The table lists the maximum atomic spin moment and formation energy of 7 crystals of space group Cc, calculated with PBE+U in VASP.

```
crystal   max. spin moment of an atom (μB)  formation energy (eV/atom)
V3CdPbO9                              1.03                      -2.146
Ba2CrOF6                              2.32                      -3.547
Ba2VCrO5                              2.81                      -2.650
CaLiCoF6                              3.28                      -3.137
Na4FeO3                               3.69                      -1.551
CaLiMnF6                              3.82                      -3.379
Fe3AgF10                              4.37                      -2.270
```

The maximum atomic spin moment ranges from 1.03 μB for V3CdPbO9 to 4.37 μB for Fe3AgF10. There is no evident relation between formation energy and maximum atomic spin moment in these data. The 4 crystals that contain oxygen have a mean maximum atomic spin moment of 2.46 μB, the others one of 3.82 μB.